The table lists the mean nearest-neighbour distance, density and formation energy of 13 crystals of space group Pmmn, calculated with PBEsol in SIESTA.

| crystal | mean nearest-neighbour distance (Å) | density (g/cm³) | formation energy (eV/atom) |
|---|---|---|---|
| AuPd3Pt | 2.7355 | 15.711 | −0.0264 |
| HfTiN2 | 2.1678 | 10.102 | −2.1715 |
| Ni3Mo | 2.4839 | 9.875 | −0.1346 |
| NbNi3 | 2.5005 | 9.370 | −0.3426 |
| HfTiC2 | 2.1986 | 9.297 | −0.9693 |
| Cu3Sn | 2.5842 | 9.151 | 0.0172 |
| ZrTiGe2 | 2.6507 | 6.802 | −0.6150 |
| CdSnSbBr | 3.0313 | 6.510 | −0.2770 |
| Al2RuN3 | 2.0192 | 6.144 | −0.8722 |
| ZrTiC2 | 2.2127 | 5.990 | −0.7944 |
| AlNi | 2.4669 | 5.950 | −0.6113 |
| TiNiSi2 | 2.3788 | 5.174 | −0.5733 |
| ZrTiSi2 | 2.6102 | 4.981 | −0.6481 |

The mean nearest-neighbour distance and the formation energy tend to rise together: a larger mean nearest-neighbour distance usually goes with a higher formation energy. ZrTiGe2 and Ni3Mo break the pattern. The mean nearest-neighbour distance is 2.6507 Å for ZrTiGe2 and 2.4839 Å for Ni3Mo, yet the formation energy of ZrTiGe2, −0.6150 eV/atom, is lower than the −0.1346 eV/atom of Ni3Mo. The series ZrTiC2 −0.7944 eV/atom, ZrTiSi2 −0.6481 eV/atom, ZrTiGe2 −0.6150 eV/atom differs in only one element, taken further down the same group each time, and the formation energy increases throughout. On average, the formation energy is −0.9619 eV/atom for the 6 crystals that contain titanium and −0.3210 eV/atom for the rest. Among these crystals, the formation energy is highest for Cu3Sn (0.0172 eV/atom) and lowest for HfTiN2 (−2.1715 eV/atom).